The mean nearest-neighbour distance and surface energy of films that contain gallium

For 11 films that contain gallium, the mean nearest-neighbour distance and surface energy were calculated with MACE-MPA-0+D3(BJ), using MACE. The results are collected in the table that follows.

```
crystal             crystal structure    film  mean nearest-neighbour distance (Å)  surface energy (J/m²)
Ga3B2SbAs4(11-20)                 R3m   7.7 Å                               2.2648                   0.47
Ga2In3As3P2(11-20)                R3m   8.4 Å                               2.4657                   0.67
GaAlAs2(11-20)                   P3m1   8.1 Å                               2.4408                   0.79
Ga2AsP(010)                        Cm  11.7 Å                               2.3687                   0.85
Ga4InP5(11-20)                    R3m   5.9 Å                               2.3455                   0.91
GaAlP2(100)                    Pmn2_1   5.8 Å                               2.3185                   0.97
InGaZnO4(11-20)                   R3m   6.7 Å                               1.9609                   1.27
GaInN2(11-20)                     R3m   5.1 Å                               1.9420                   1.62
GaN(10-10)                   wurtzite   5.5 Å                               1.8533                   1.78
Ga2InN3(010)                       Cm   5.0 Å                               1.9248                   1.79
ScAl3Ga2N6(010)                  C2/m  13.4 Å                               2.0024                   2.75
```

Crystals with a larger mean nearest-neighbour distance tend, on the whole, to have a lower surface energy. The trend fails for Ga2AsP(010) against Ga3B2SbAs4(11-20): Ga2AsP(010) leads in mean nearest-neighbour distance (2.3687 Å against 2.2648 Å), but its surface energy is higher (0.85 J/m² against 0.47 J/m²). Among these crystals, Ga2In3As3P2(11-20) has the largest mean nearest-neighbour distance, at 2.4657 Å, and GaN(10-10) the smallest, at 1.8533 Å.